The maximum atomic spin moment and volume per atom of crystals that contain oxygen

In the following table I have gathered the maximum atomic spin moment and volume per atom of 18 crystals that contain oxygen, which were obtained from PBE+U calculations carried out in VASP 6.6.1. These calculations cannot tell whether every one of these crystals can be produced, and some of them are known only as hypothetical structures.

\begin{tabular}{lrrr}
\hline
crystal & structure & max. spin moment of an atom (μB) & volume per atom (Å³) \\
\hline
ScZn2CrO5 & P6\_3/mmc & 3.02 & 11.98 \\
LiV3CoO8 & C2/m & 2.68 & 11.84 \\
CrCu2AgO4 & C2/c & 1.97 & 12.93 \\
Ba2LaMn4O8 & Cmmm & 4.42 & 15.64 \\
KSrVO3 & Cmce & 1.81 & 17.24 \\
K3NaMnO4 & C2/c & 3.79 & 20.01 \\
La5NiRe3O16 & P-1 & 1.77 & 13.14 \\
Ba4NbCoO8 & Cmmm & 3.06 & 16.18 \\
Zn2FeBiO6 & Cmc2\_1 & 4.18 & 11.94 \\
LaCrAgO4 & P4/nmm & 2.63 & 13.84 \\
Cs2FeAs2O7 & Cc & 3.73 & 22.19 \\
Sr3VCuO6 & R-3c & 0.00 & 13.74 \\
LiFeSO4 & Cmcm & 2.92 & 11.35 \\
CaMn4O9 & P4/n & 3.35 & 12.73 \\
Li3VNi2O6 & C2/m & 1.73 & 9.10 \\
Rb3VO3F2 & Fmm2 & 0.00 & 20.69 \\
BaCrB3O7 & Cmme & 2.95 & 9.83 \\
CaNbCrO5 & C2/c & 2.85 & 13.77 \\
\hline
\end{tabular}

Knowing the volume per atom of a crystal in this table does not give a clear indication of its maximum atomic spin moment. The crystals Sr3VCuO6 and CaNbCrO5 show that a similar volume per atom does not mean a similar maximum atomic spin moment, since their volume per atom values are 13.74 Å³ and 13.77 Å³ but their maximum atomic spin moment values are 0.00 μB and 2.85 μB. The 5 crystals that contain vanadium have a mean maximum atomic spin moment of 1.24 μB, compared with 3.13 μB for the rest.